**Computed density, formation energy and volume per atom of crystals that contain silicon**

We calculate the density, formation energy and volume per atom of 9 crystals that contain silicon with LDA in VASP and collect the values in the table below. Unlike the other columns, the mean atomic mass follows directly from the formula.

```
crystal       structure  mean atomic mass (u)  density (g/cm³)  formation energy (eV/atom)  volume per atom (Å³)
HfSi2          fluorite                    78              6.7                        0.20                19.360
Si4Ge6SnPb         C222                    73              5.1                        0.12                23.603
SiGe7              Pmm2                    67              5.0                        0.01                22.174
Si11Ge             Pmm2                    32              2.6                        0.00                19.991
ZnSiSbAs     I2_12_12_1                    73              5.1                       -0.03                23.657
HfTa3Si4             Pm                   104             11.4                       -0.56                15.183
Zr2Pt2SiGe3        Pmm2                   102             10.3                       -0.67                16.525
ZrTiSi4            C2/m                    42              4.7                       -0.69                14.941
Hf2SiGeO8         I-4m2                    49              7.4                       -3.30                10.953
```

Of all entries, HfTa3Si4 reaches the highest density (11.4 g/cm³), while Si11Ge stays at the lowest (2.6 g/cm³). A higher mean atomic mass tends to go with a higher density.

Compare Si4Ge6SnPb with Hf2SiGeO8: Si4Ge6SnPb has the higher mean atomic mass (73 u versus 49 u) but the lower density (5.1 g/cm³ versus 7.4 g/cm³). Si4Ge6SnPb has heavier atoms than Hf2SiGeO8, yet it is less dense. The reason is the larger volume per atom of Si4Ge6SnPb, 23.603 Å³ compared with 10.953 Å³, and density is mass per volume. We split the table: the 3 crystals that contain hafnium average 8.5 g/cm³ in density, the others 5.5 g/cm³. The volumes from LDA usually come out slightly smaller than measured ones, which makes the densities slightly too high.